The table below lists the outward shift of the neighbours, defect formation energy and maximum shift of a host atom of 7 platinum vacancies, all calculated with PBE+D3(BJ) in VASP.

```
crystal   crystal structure                                                                  defect  mean outward shift of neighbours (Å)  defect formation energy (eV)  max. shift of a host atom (Å)
PtSnSe3S               P3m1                                            Pt vacancy, cell of 23 atoms                                  -0.2                          3.22                           0.36
HfPt2Se6              P-3m1                                            Pt vacancy, cell of 35 atoms                                  -0.2                          3.18                           0.72
Pt3Se5S                P3m1                              Pt vacancy (site 2 of 3), cell of 35 atoms                                   0.0                          2.66                           0.20
Pt5Se6S4                 Cm                              Pt vacancy (site 2 of 5), cell of 29 atoms                                   0.1                          3.05                           0.20
PtSe2             CdI2 type  Pt vacancy, +1.5% biaxial strain in the (0001) plane, cell of 26 atoms                                   0.1                          2.15                           0.30
PtAs2                 P-3m1                                            Pt vacancy, cell of 26 atoms                                   0.1                          1.06                           0.15
PtIrO4                P-3m1                                            Pt vacancy, cell of 23 atoms                                   0.2                          3.68                           0.19
```

The maximum shift of a host atom and the outward shift of the neighbours mostly move in opposite directions here. Not every pair fits. The Pt vacancy in PtSe2 has a maximum shift of a host atom of 0.30 Å and the Pt vacancy in Pt3Se5S one of 0.20 Å, so the maximum shift of a host atom of the Pt vacancy in PtSe2 is larger, but the outward shift of the neighbours of the Pt vacancy in PtSe2 is larger: 0.1 Å, compared with 0.0 Å for the Pt vacancy in Pt3Se5S. The defect energies are for neutral defects, with atoms exchanged with the pure elements.